All 13 crystals of two elements in the table were run through tblite 0.8.0 with GFN1-xTB to obtain their volume per atom and maximum zone-centre phonon frequency without LO shift.

```
crystal           volume per atom (Å³)  max. phonon at Γ, no LO shift (cm⁻¹)
Si9Sn (R3m)                       22.8                                   468
Si3Sn (Pmn2_1)                    24.2                                   478
TaW7 (Cmmm)                       17.0                                   258
Ge7Pb (P3m1)                      26.2                                   224
NbRu11 (R32)                      14.3                                   224
CoSi (P2_13)                      11.5                                   410
GaAs (rock salt)                  19.6                                   105
Rh7W (Fm-3m)                      14.4                                   220
V4C3 (Cmmm)                        9.7                                   536
Ge9Sn (Imm2)                      25.0                                   239
InAs (wurtzite)                   28.1                                   232
AlW6 (Fmmm)                       16.8                                   282
Ge2Sn (P-3m1)                     27.1                                   274
```

For this set, volume per atom shows no obvious dependence on maximum zone-centre phonon frequency without LO shift. Mean volume per atom: 26.1 Å³ for the 3 crystals that contain germanium, 17.8 Å³ for all others.